# Crystals with the Heusler structure: lattice parameter a and Debye temperature

This brief collects calculated values of lattice parameter a and Debye temperature for 11 crystals with the Heusler structure. All calculations were done with PBEsol in the unnamed plane-wave code.

```
crystal   a (Å)  elastic Debye temperature (K)
LiCo2Si  5.4010                            684
AlFe2Si  5.5488                            688
AlFeCo2  5.6264                            568
GaFeCo2  5.6367                            492
MnCo2Ge  5.6532                            503
MgNi2Ge  5.8325                            362
TaAlFe2  5.8456                            532
InFeCo2  5.8842                            390
AlFe2Sn  5.9197                            484
TiMnRh2  6.0619                            415
TaAlRu2  6.1236                            471
```

Of all entries, MgNi2Ge shows the lowest Debye temperature, 362 K, while AlFe2Si shows the highest, 688 K. In most cases, a crystal whose Debye temperature is higher has a smaller lattice parameter a.

One exception is AlFe2Sn. Its Debye temperature of 484 K is higher than the 362 K of MgNi2Ge, but its lattice parameter a, 5.9197 Å, is larger than that of MgNi2Ge, 5.8325 Å. In the series AlFeCo2 568 K, GaFeCo2 492 K, InFeCo2 390 K, only one element changes, moving down its group, and the Debye temperature falls at each step.